### Table of maximum atomic spin moment, distance to the site's neighbours, maximum gap near the Fermi level and change in volume per atom for point defects in crystals that contain germanium

For 6 point defects in crystals that contain germanium the maximum atomic spin moment, distance to the site's neighbours, maximum gap near the Fermi level and change in volume per atom were computed with rev-vdW-DF2, using VASP 6.6.1, and the results are listed below.

\begin{tabular}{lrrrrrr}
\hline
crystal & crystal structure & defect & max. spin moment of an atom (μB) & mean distance to neighbours (Å) & max. gap near the Fermi level (eV) & change in volume (\%) \\
\hline
ScGeBiTe4 & R3m & Ti-doped, cell of 28 atoms & 0.735 & 2.8756 & 0.24 & -1.27 \\
GeBi2Sb2Te7 & P3m1 & Ti-doped, cell of 36 atoms & 0.793 & 2.8707 & 0.31 & -0.79 \\
GeSb4Te7 & P-3m1 & Ti-doped, cell of 36 atoms & 0.781 & 2.8601 & 0.24 & -0.97 \\
Ge2Sb2Te5 & P-3m1 & 12.5\% Ti & 0.756 & 2.8562 & 0.42 & -1.35 \\
Ge4Se3S & Pm & 6.25\% Ga & 0.192 & 2.5268 & 0.51 & -0.76 \\
GeSiC2 & P-6m2 & Bi-doped, cell of 36 atoms & 0.090 & 2.1578 & 0.80 & 6.43 \\
\hline
\end{tabular}

Looking at the maximum atomic spin moment, the range runs from 0.090 μB for Bi-doped GeSiC2 up to 0.793 μB for Ti-doped GeBi2Sb2Te7. On the whole, the maximum gap near the Fermi level goes down as the maximum atomic spin moment goes up: where the maximum atomic spin moment is larger, the maximum gap near the Fermi level is usually smaller. Ti-doped GeBi2Sb2Te7 goes against this. Its maximum atomic spin moment is larger than that of Ti-doped ScGeBiTe4 (0.793 μB against 0.735 μB), yet its maximum gap near the Fermi level is larger (0.31 eV against 0.24 eV). The 3 crystals that contain antimony have a mean maximum atomic spin moment of 0.777 μB, while the rest average 0.339 μB.